# Computed band gap and electron affinity for sheets that contain hafnium

With LDA in SIESTA, the band gap and electron affinity were calculated for 15 sheets that contain hafnium. The table collects the results. The geometries come from an earlier relaxation with PBE+D3(BJ).

```
crystal                       form  band gap (eV)  electron affinity (eV)
ZrHf4S10                  2 layers            0.9                   5.462
ZrHf2Se6                  3 layers            0.3                   5.423
Zr2HfSe6              single layer            0.4                   5.374
Hf2TiSnS8             single layer            0.5                   5.879
ZrHfSnSe6             single layer            0.3                   5.687
HfPtSe4               single layer            0.6                   4.920
ZrHfSeS5                  2 layers            0.6                   5.209
Hf3TeSe5              single layer            0.3                   5.178
Zr2HfTiS8             single layer            0.7                   5.693
ZrHfSe4                   3 layers            0.2                   5.456
HfS2                      5 layers            0.8                   5.468
Hf4TiS10              single layer            0.5                   5.841
HfSn2Se6                  2 layers            0.2                   5.866
ZrHf3Se8                  2 layers            0.3                   5.388
HfSe2      turned 180°, Se over Se            0.5                   5.906
```

As far as this table goes, band gap does not follow electron affinity in any clear way. A mean electron affinity of 5.811 eV is found for the 3 crystals that contain tin, and one of 5.443 eV for all others.